We calculated the density of states near the Fermi level and work function of 13 films with (10-10) faces with PW91, using VASP, and collected the results in the table. The structures used here come from an earlier relaxation with PBEsol, a different method.

```
crystal             crystal structure                    film  DOS within 0.2 eV of the Fermi level (states/eV per atom)  work function (eV)
TaMoN2(10-10)                       –   7 Å, N at the surface                                                        0.4                 4.4
Ta3Mo3P2N4(10-10)                   –   7 Å, P at the surface                                                        0.6                 5.0
MoP(10-10)                  NiAs type                  11.1 Å                                                        0.5                 4.8
Ru(10-10)                         hcp                  14.0 Å                                                        1.2                 4.9
NiPd(10-10)                      R-3m                   6.1 Å                                                        1.6                 5.0
PtTeSe(10-10)                   P-3m1                  17.0 Å                                                        0.4                 5.2
W2Mo(10-10)                 CdI2 type                  15.4 Å                                                        0.6                 4.4
ZrHfC2(10-10)                    R-3m                   5.7 Å                                                        0.7                 4.0
MoC(10-10)                  NiAs type                   7.5 Å                                                        0.4                 4.6
Ta3Mo3As2N4(10-10)                  –  7 Å, As at the surface                                                        0.6                 4.9
CsC8(10-10)                    P6/mmm                  17.2 Å                                                        0.4                 2.9
LaZnNi(10-10)                   P-62m                  18.5 Å                                                        0.8                 2.7
NiBi(10-10)                 NiAs type                  10.7 Å                                                        0.7                 4.2
```

Compare the work function and density of states near the Fermi level columns: no clear pattern links them. The 3 crystals that contain carbon have a mean work function of 3.8 eV, the others one of 4.5 eV.